### Crystals of space group P3m1 that contain phosphorus: band gap and mean nearest-neighbour distance

We now look at 10 crystals of space group P3m1 that contain phosphorus. Their band gap and mean nearest-neighbour distance, as given below, come from PBE calculations carried out in SIESTA.

```
crystal    band gap (eV)  mean nearest-neighbour distance (Å)
AlInAsP              0.7                                 2.51
Al3SbP2              0.4                                 2.44
Al3B3PN5             0.3                                 1.71
Ga3SbP2              0.0                                 2.44
B2PN                 0.5                                 1.70
Ni2PBr               0.0                                 2.24
Al2GaAs2P            1.2                                 2.44
In3SbP2              0.0                                 2.63
AlGa2SbP2            0.0                                 2.44
AlGaAuP3             0.0                                 2.39
```

Averaged over the 4 crystals that contain antimony, the band gap is 0.1 eV, compared with 0.4 eV for the remaining crystals. We find no clear connection between the mean nearest-neighbour distance and the band gap in these crystals. We should remember that PBE tends to give band gaps below the measured values.